### Band gaps of crystals of space group P1 that contain oxygen

Calculations with LDA in VASP provide the band gaps of the 9 crystals of space group P1 that contain oxygen compiled below. Before these calculations, all structures were relaxed with PBE. The column for mean atomic mass is derived from the formula and does not depend on the calculations.

| crystal | band gap (eV) | mean atomic mass (u) |
|---|---|---|
| Si3GeN4O2 | 4.0 | 24.5 |
| ZrSi2GeN4O2 | 3.1 | 30.8 |
| ScInSiGeO7 | 3.0 | 33.9 |
| YInSiGeO7 | 3.0 | 37.9 |
| AlInSiGeO7 | 2.7 | 32.2 |
| GaInSiGeO7 | 2.4 | 36.1 |
| Si3GeC2S2O2 | 2.2 | 27.7 |
| Zr2N2O | 1.8 | 45.3 |
| Hf3WO8 | 0.0 | 70.6 |

The band gap ranges from 0.0 eV for Hf3WO8 to 4.0 eV for Si3GeN4O2. In most cases, the mean atomic mass is lower where the band gap is larger. YInSiGeO7 and Si3GeC2S2O2 run counter to this trend. The band gap is 3.0 eV for YInSiGeO7 and 2.2 eV for Si3GeC2S2O2, whereas the mean atomic mass is 37.9 u and 27.7 u, so that the mean atomic mass of YInSiGeO7 is higher despite its larger band gap.